The table below lists the densities of states near the Fermi level of 7 crystals of space group P4/nmm, as calculated with HSE06 in VASP 6.6.1. The geometries were not optimised in this step, having previously been relaxed with r2SCAN. The column of mean atomic mass is obtained from the formula of each crystal rather than from the calculations.

| crystal | DOS within 0.2 eV of the Fermi level (states/eV per atom) | mean atomic mass (u) |
|---|---|---|
| CaFeSbF | 0.2 | 59.17 |
| MgAuP | 0.0 | 84.08 |
| TiTa | 1.3 | 114.41 |
| Cu2Ge | 0.3 | 66.57 |
| ZrCuGe2 | 0.3 | 75.01 |
| CaFePF | 0.2 | 36.47 |
| Cd2TeSe | 0.1 | 107.85 |

Within this set of crystals, the mean atomic mass does not appear to depend on the density of states near the Fermi level in any systematic way. Of the crystals listed, TiTa has the highest density of states near the Fermi level, at 1.3 states/eV per atom, and MgAuP the lowest density of states near the Fermi level, at 0.0 states/eV per atom.